**Computed electron affinity and ionisation energy for films with (010) faces**

What we had here were 7 films with (010) faces, and for each of them we calculated the electron affinity and ionisation energy with SCAN, using VASP 6.6.1. We did not relax the structures in these runs. That had been done beforehand with PBEsol.

```
crystal,crystal structure,film,electron affinity (eV),ionisation energy (eV)
Ta2O5(010),Cmmm,19.5 Å,4.63,5.90
Al2In3SbP4(010),Cm,4.1 Å,3.81,5.71
GaIn3N4(010),Cm,8.6 Å,4.85,5.62
MgGeAs2(010),Pna2_1,12.6 Å,4.16,5.42
Al2Ga3Sb4As(010),Cm,8.6 Å,4.08,4.88
SiGe(010),Imm2,"6.5 Å, H-capped",3.80,4.80
Sn2Pb3Te3Se2(010),Imm2,12.5 Å,3.53,4.17
```

On the whole, ionisation energy and electron affinity moved together here. Where the ionisation energy was higher, the electron affinity was mostly larger. Al2In3SbP4(010) and MgGeAs2(010) were among the cases that broke the trend. With 5.71 eV, Al2In3SbP4(010) had an ionisation energy that was higher than the 5.42 eV of MgGeAs2(010), and still its electron affinity of 3.81 eV was smaller than the 4.16 eV of MgGeAs2(010). Looking down the electron affinity column, GaIn3N4(010) came out on top with 4.85 eV, while Sn2Pb3Te3Se2(010) was at the other end with 3.53 eV.